### Computed outward shift of the neighbours and density of states near the Fermi level for point defects in crystals that contain titanium

Here are 13 point defects in crystals that contain titanium, each with its outward shift of the neighbours and density of states near the Fermi level. The numbers come from calculations with r2SCAN, run in VASP.

| crystal | crystal structure | defect | mean outward shift of neighbours (Å) | DOS within 0.4 eV of the Fermi level (states/eV per atom) |
|---|---|---|---|---|
| Ti4Nb3Al9 | P4/mmm | Ti-on-Al antisite (next to 8 Al and 4 Ti), cell of 32 atoms | 0.023 | 0.6 |
| HfTiC2 | R-3m | C vacancy, cell of 27 atoms | 0.097 | 0.2 |
| Ti3CN2 | I4/mmm | N vacancy, cell of 29 atoms | 0.094 | 0.3 |
| Ti4As3 | I-43d | Ti-on-As antisite, cell of 28 atoms | 0.093 | 0.8 |
| HfTi2N3 | I4/mmm | Hf vacancy, cell of 29 atoms | 0.093 | 0.3 |
| TiNbC2 | P4/mmm | Ti vacancy, cell of 31 atoms | 0.086 | 0.3 |
| HfTiCN | P4/mmm | C vacancy, cell of 31 atoms | 0.105 | 0.3 |
| Ti4NbN5 | C2/m | N vacancy (next to 1 Nb and 5 Ti), cell of 29 atoms | 0.063 | 0.4 |
| ZrTi4N5 | C2/m | Zr-on-Ti antisite (site 1 of 2), cell of 30 atoms | 0.056 | 0.4 |
| Ti2TaNbRu4 | R-3m | Ru-on-Ta antisite, cell of 32 atoms | 0.118 | 0.7 |
| TiAl6W | C2/m | Ti-on-Al antisite (next to 8 Al, 1 Ti and 3 W), cell of 24 atoms | −0.006 | 0.4 |
| ZrTiN2 | Amm2 | Ti vacancy (site 1 of 3), cell of 23 atoms | 0.112 | 0.3 |
| TiTaSi4 | P2_1/m | Ti vacancy, cell of 23 atoms | −0.091 | 0.3 |

For this set of crystals, the density of states near the Fermi level does not track the outward shift of the neighbours. Take the N vacancy in Ti3CN2 and the Ti-on-As antisite in Ti4As3. Their outward shift of the neighbours is almost equal, at 0.094 Å and 0.093 Å. Yet the density of states near the Fermi level is 0.3 states/eV per atom for one and 0.8 states/eV per atom for the other. The outward shift of the neighbours spans a range from −0.091 Å for the Ti vacancy in TiTaSi4 to 0.118 Å for the Ru-on-Ta antisite in Ti2TaNbRu4.